Formation energy and density of crystals that contain hafnium, calculated values

This brief covers 8 crystals that contain hafnium. Their formation energy and density, as listed in the table, were calculated with SG4 in VASP. The mean atomic mass column follows from the formulas and is not an outcome of the calculations.

```
crystal     structure  mean atomic mass (u)  formation energy (eV/atom)  density (g/cm³)
Ba2HfSe2S2     I4/mmm                    96                       -1.89              5.8
MgHfN2       I4_1/amd                    58                       -1.53              8.7
ScHfN2           R-3m                    63                       -2.02              9.3
ZrHf3Si3Ge         Pm                    98                       -0.95              9.5
HfCdN2       I4_1/amd                    80                       -0.77             10.6
HfTaV2Ge2        P4mm                   101                       -0.60             10.8
Hf4CN2         I4/mmm                   108                       -1.41             13.5
HfAu7Pt          Imm2                   195                       -0.22             19.0
```

The highest formation energy in the table belongs to HfAu7Pt (-0.22 eV/atom). The lowest belongs to ScHfN2 (-2.02 eV/atom). Crystals with a higher formation energy tend to have a higher density as well. The tendency does not hold for HfCdN2 and Hf4CN2. Although HfCdN2 has a higher formation energy (-0.77 eV/atom, against -1.41 eV/atom for Hf4CN2), its density of 10.6 g/cm³ is lower than the 13.5 g/cm³ of Hf4CN2.